Films that contain aluminium, minimum direct gap and ionisation energy from calculation

We report calculated minimum direct gap and ionisation energy for 11 films that contain aluminium. Calculations used PW91 in SIESTA. Crystal structures were relaxed beforehand with PBE.

| crystal | crystal structure | film | minimum direct gap (eV) | ionisation energy (eV) |
|---|---|---|---|---|
| Sc3AlN4(11-20) | R-3m | 7.8 Å | 0.3 | 3.15 |
| AlGa2SbP2(11-20) | P3m1 | 6.1 Å | 0.3 | 5.02 |
| ScAlInN3(11-20) | P3m1 | 7.9 Å | 0.3 | 3.93 |
| AlGa2As3(010) | Imm2 | 18.3 Å | 1.1 | 5.00 |
| Sc3Al2GaN6(11-20) | – | 9 Å, Ga at the surface | 1.1 | 3.75 |
| Sc3Al2BN6(11-20) | – | 9 Å, B at the surface | 1.2 | 3.51 |
| AlInCdO4(11-20) | R3m | 6.7 Å | 1.3 | 6.05 |
| Li3Al2GaO6(10-10) | P31m | 13.9 Å | 1.7 | 5.89 |
| AlGaAsN(11-20) | P3m1 | 3.6 Å | 2.3 | 5.38 |
| LiAlO2(001) | P4_12_12 | 7.9 Å | 3.8 | 6.38 |
| KAlF4(100) | I-4m2 | 7.3 Å | 6.5 | 9.02 |

The ionisation energy of KAlF4(100), 9.02 eV, is the maximum of the set. The minimum, 3.15 eV, belongs to Sc3AlN4(11-20). A larger minimum direct gap is mostly accompanied by a higher ionisation energy.

Sc3Al2BN6(11-20) deviates from this trend: its minimum direct gap (1.2 eV) exceeds that of AlGa2SbP2(11-20) (0.3 eV), yet its ionisation energy (3.51 eV) is lower than that of AlGa2SbP2(11-20) (5.02 eV). AlGaAsN(11-20) and AlInCdO4(11-20) also depart from the trend. AlGaAsN(11-20) has the larger minimum direct gap (2.3 eV against 1.3 eV), but its ionisation energy is lower than that of AlInCdO4(11-20) (5.38 eV against 6.05 eV). Mean ionisation energy: 3.58 eV for the 4 crystals that contain scandium, 6.11 eV for the rest.